Unnamed-code calculations at the PBEsol level gave the phonon-limited resistivity at 300 K and density of the 7 crystals of space group Cmcm listed here.

```
crystal  resistivity from phonons at 300 K (μΩ cm)  density (g/cm³)
Ti3Ru                                        36.00              6.7
YSi                                          23.20              4.6
Pt2W                                         21.24             21.2
ScGe                                         20.04              5.3
TiSi2                                        15.81              4.1
MoB                                          12.50              8.7
NiCu2                                         2.64              9.4
```

The density is highest for Pt2W (21.2 g/cm³) and lowest for TiSi2 (4.1 g/cm³). Knowing the phonon-limited resistivity at 300 K of a crystal in this table says little about its density.